### Computed maximum zone-centre phonon frequency without LO shift, longitudinal speed of sound and shear modulus for crystals of space group P3m1

Calculated values, PBEsol in ABINIT 10.8.3: maximum zone-centre phonon frequency without LO shift, longitudinal speed of sound and shear modulus for 8 crystals of space group P3m1, one row per crystal.

| crystal | max. phonon at Γ, no LO shift (cm⁻¹) | longitudinal speed of sound (km/s) | shear modulus (GPa) |
|---|---|---|---|
| MgZnSe2 | 290 | 4.35 | 19.11 |
| Zn2HgTeS2 | 319 | 3.91 | 21.91 |
| Zn2CdTeS2 | 317 | 4.26 | 23.20 |
| MgZn2TeS2 | 338 | 4.68 | 24.15 |
| Zn3CdSe2S2 | 327 | 4.49 | 25.89 |
| In6SbP5 | 323 | 4.41 | 27.33 |
| Al6SbP5 | 462 | 6.89 | 40.31 |
| AlGaInN3 | 743 | 7.00 | 82.02 |

The shear modulus and the maximum zone-centre phonon frequency without LO shift tend to rise together in this table, although a few rows break the pattern. I note In6SbP5 as an exception. Against MgZn2TeS2, it has the higher shear modulus (27.33 GPa against 24.15 GPa), while its maximum zone-centre phonon frequency without LO shift is lower (323 cm⁻¹ against 338 cm⁻¹). Taking only the 5 crystals that contain zinc, I get a mean shear modulus of 22.85 GPa. The others give 49.89 GPa.